The table lists net spin moment per atom and volume per atom for 10 crystals of space group Fd-3m that contain carbon, calculated with PBE in VASP. The column for mean atomic mass is taken from the formula, not from the calculations.

| crystal | net moment per atom (μB) | mean atomic mass (u) | volume per atom (Å³) |
|---|---|---|---|
| V6Mn2Co4C | 0.19 | 51.0 | 11.58 |
| Mn3Mo3C | 0.17 | 66.4 | 12.20 |
| Fe2CoMo3C | 0.00 | 67.2 | 11.96 |
| Mn6Mo6C | 0.17 | 70.6 | 12.69 |
| Nb6Ni6C | 0.00 | 70.9 | 13.63 |
| Ni6Mo6C | 0.00 | 72.3 | 12.41 |
| Co6Mo6C | 0.12 | 72.4 | 12.28 |
| Mn3W3C | 0.17 | 104.0 | 12.27 |
| Hf4Co2C | 0.00 | 120.5 | 15.83 |
| Ta4Co2C | 0.26 | 122.0 | 14.14 |

For the volume per atom, the two ends of the table are V6Mn2Co4C at 11.58 Å³ and Hf4Co2C at 15.83 Å³. There is a tendency for the volume per atom to be larger in crystals whose mean atomic mass is higher. The tendency does not hold for Mn3W3C and Mn6Mo6C. The mean atomic mass of Mn3W3C is higher, at 104.0 u against 70.6 u, but its volume per atom is smaller: 12.27 Å³ against 12.69 Å³. The 4 crystals that contain manganese have a mean volume per atom of 12.18 Å³. The others average 13.38 Å³.